For 13 crystals of three elements, the mean nearest-neighbour distance and density given here were obtained from WC calculations carried out with SIESTA. The mean atomic mass listed in the table is not a result of the calculations but follows directly from the chemical formula.

| crystal | structure | mean nearest-neighbour distance (Å) | density (g/cm³) | mean atomic mass (u) |
|---|---|---|---|---|
| Rb4Au7Sn2 | R-3m | 2.9423 | 8.30 | 151 |
| In4NiCu | I422 | 2.7183 | 8.67 | 97 |
| YAuS2 | P3m1 | 2.5941 | 6.16 | 87 |
| GaCu6Sn | P-3m1 | 2.5528 | 9.08 | 71 |
| Cd4SeS3 | P-43m | 2.5310 | 5.13 | 78 |
| GaAl3As4 | R3m | 2.4713 | 4.02 | 56 |
| Al3GaS6 | R3 | 2.3890 | 3.23 | 34 |
| TiCoSi | Pnma | 2.3758 | 5.87 | 45 |
| LiAg4F5 | R-3m | 2.3342 | 6.90 | 53 |
| HfNb2N3 | P2/m | 2.2023 | 10.29 | 68 |
| Sr2PdO3 | Immm | 2.1627 | 6.13 | 55 |
| Sc2AlN3 | I4/mmm | 2.1037 | 4.22 | 26 |
| MgGeN2 | R3m | 1.8943 | 4.23 | 31 |

There is a general tendency for the mean atomic mass to be higher in crystals whose mean nearest-neighbour distance is larger. Al3GaS6 and HfNb2N3 go against this: Al3GaS6 has the larger mean nearest-neighbour distance of the two (2.3890 Å against 2.2023 Å), yet its mean atomic mass is lower (34 u against 68 u). Among the entries, Rb4Au7Sn2 has the largest mean nearest-neighbour distance at 2.9423 Å, while MgGeN2 has the smallest, at 1.8943 Å.